**Calculated volume per atom and density for crystals that contain tellurium**

Below are volume per atom and density for 10 crystals that contain tellurium. They come from calculations with PBEsol, carried out in GPAW 26.7.0. The mean atomic masses were worked out from the formulas alone.

```
crystal            volume per atom (Å³)  mean atomic mass (u)  density (g/cm³)
GaTlTeSe (P4mm)                    25.1                 120.2             7.93
Cd6Te5Se (P3m1)                    32.8                 116.0             5.86
Ga2TeS (Pmn2_1)                    27.4                  74.8             4.54
CeTe (rock salt)                   30.2                 133.9             7.35
MgCu2SnTe4 (I-4)                   29.2                  97.6             5.54
Hf4Te3S5 (Cm)                      24.9                 104.8             7.00
BeTe3 (P-42_1m)                    28.9                  98.0             5.63
AuAsTe2 (P3m1)                     30.5                 131.8             7.18
TeSe3 (P4/mmm)                     24.0                  91.1             6.31
CdCu2SnTeSe3 (Cm)                  25.3                  90.3             5.93
```

Of all entries, GaTlTeSe shows the highest density (7.93 g/cm³) and Ga2TeS the lowest (4.54 g/cm³). In most pairs of crystals, the one with the higher mean atomic mass also has the higher density. Cd6Te5Se and TeSe3 go against this tendency. Cd6Te5Se has the higher mean atomic mass (116.0 u against 91.1 u), yet its density is lower (5.86 g/cm³ against 6.31 g/cm³). Although Cd6Te5Se has heavier atoms than TeSe3, its density is lower. This comes entirely from the volume per atom, which is 32.8 Å³ for Cd6Te5Se and 24.0 Å³ for TeSe3. Density is mean atomic mass divided by that volume, so the extra room more than offsets the extra mass.